Set: 17 point defects in crystals that contain molybdenum. Quantities: density of states near the Fermi level and distance to the site's neighbours. Source: PBEsol calculations in the unnamed code.

```
crystal    crystal structure                             defect  DOS within 0.4 eV of the Fermi level (states/eV per atom)  mean distance to neighbours (Å)
TiW2MoO8                  Cm                            6.25% N                                                       0.23                            1.944
CrMo3N4                P-3m1         Al-doped, cell of 32 atoms                                                       0.46                            2.035
TiMoN                   Imma          O-doped, cell of 30 atoms                                                       0.56                            2.127
Ta2WMoC4                Amm2          P-doped, cell of 24 atoms                                                       0.48                            2.356
TiMo3N4                P-6m2         Bi-doped, cell of 32 atoms                                                       0.42                            2.407
WMoN2                   P3m1          P-doped, cell of 36 atoms                                                       0.65                            2.416
Co3Mo               P6_3/mmc         Mn-doped, cell of 24 atoms                                                       1.07                            2.479
Nb2Co7Mo4                R3m                             25% Fe                                                       1.30                            2.553
W2Mo3Si3                Ibam         Ge-doped, cell of 32 atoms                                                       0.59                            2.585
ZrHfMo4                F-43m                              25% W                                                       0.56                            2.668
TaMo3Se8                   –  Bi-doped, sheet, cell of 36 atoms                                                       0.38                            2.784
Mo                       bcc                           6.25% Sr                                                       0.64                            2.797
Al8Mo3                  C2/m         In-doped, cell of 33 atoms                                                       0.21                            2.817
BaMoO3      cubic perovskite                              25% K                                                       0.36                            2.831
Al2WMo5                P-4m2         Mn-doped, cell of 32 atoms                                                       0.47                            2.833
Ga2Mo2C             P6_3/mmc         Si-doped, cell of 40 atoms                                                       0.40                            2.834
Mo3Ge                  Pm-3n         Nb-doped, cell of 32 atoms                                                       0.50                            2.864
```

Plotted against the density of states near the Fermi level, the distance to the site's neighbours shows no clear pattern. Of all entries, Nb2Co7Mo4 with 25% Fe shows the highest density of states near the Fermi level, 1.30 states/eV per atom. At the other end is In-doped Al8Mo3, with 0.21 states/eV per atom.